**Computed longitudinal speed of sound, transverse speed of sound and mean nearest-neighbour distance across crystals of 5 elements**

For 9 crystals of 5 elements, the longitudinal speed of sound, transverse speed of sound and mean nearest-neighbour distance were calculated with PET-OMat-S using UPET, and the table gives the results.

```
crystal                longitudinal speed of sound (km/s)  transverse speed of sound (km/s)  mean nearest-neighbour distance (Å)
YZn2InSi2N6 (P1)                                      6.9                              3.79                               1.8692
GaCuHg2Se3S (Cm)                                      3.5                              1.75                               2.4497
AlGaIn2Se4S2 (P1)                                     4.1                              1.91                               2.5079
HfW2SnN4O4 (Cm)                                       6.0                              2.88                               1.9567
Zr2Hf4TiIrSi8 (Pm)                                    5.5                              3.01                               2.5562
Al3InCu2Au2Te8 (C2)                                   3.5                              1.76                               2.6526
AlIn3Cu2Au2Te8 (C2)                                   3.3                              1.64                               2.6781
Fe2Co6Ni6PdPt (I-42m)                                 5.4                              2.90                               2.4954
NiCu2Ag2PdSn2 (Pm)                                    3.8                              1.64                               2.7047
```

Where the transverse speed of sound is higher, the mean nearest-neighbour distance is usually smaller. The tendency fails for Zr2Hf4TiIrSi8 and GaCuHg2Se3S. Although Zr2Hf4TiIrSi8 has the higher transverse speed of sound, 3.01 km/s against 1.75 km/s, its mean nearest-neighbour distance of 2.5562 Å is larger than the 2.4497 Å of GaCuHg2Se3S.